## Work function, mean nearest-neighbour distance and surface energy of films with (0001) faces

The table holds calculated work function, mean nearest-neighbour distance and surface energy of 9 films with (0001) faces. Method: PBE. Program: GPAW.

```
crystal       crystal structure    film  work function (eV)  mean nearest-neighbour distance (Å)  surface energy (J/m²)
ScHf3(0001)            P6_3/mmc   5.0 Å                 4.0                               2.9249                    1.5
TaSiGe(0001)             P3_212   8.9 Å                 4.3                               2.6031                    2.0
Sn3N4(0001)              P6_3/m   8.7 Å                 5.7                               2.0258                    1.5
Sc(0001)                    hcp  10.3 Å                 3.5                               3.1511                    1.3
Te(0001)                 P3_221  15.9 Å                 4.6                               2.8491                    0.4
Mn3Sn(0001)            P6_3/mmc   4.3 Å                 4.3                               2.6452                    1.5
Li(0001)                    hcp  12.7 Å                 3.3                               2.9911                    0.5
AlP(0001)                  R-3m  19.7 Å                 4.6                               2.3423                    1.4
Nb3Te4(0001)             P6_3/m   3.7 Å                 4.3                               2.7353                    0.4
```

The mean nearest-neighbour distance is largest for Sc(0001) (3.1511 Å) and smallest for Sn3N4(0001) (2.0258 Å). Sorted by mean nearest-neighbour distance, the crystals show a mostly falling work function. A crystal with a larger mean nearest-neighbour distance usually has a smaller work function. Compare Te(0001) and TaSiGe(0001). For Te(0001), the mean nearest-neighbour distance is 2.8491 Å, for TaSiGe(0001) it is 2.6031 Å. So the mean nearest-neighbour distance of Te(0001) is larger. But the work function of Te(0001), 4.6 eV, is larger than that of TaSiGe(0001), 4.3 eV.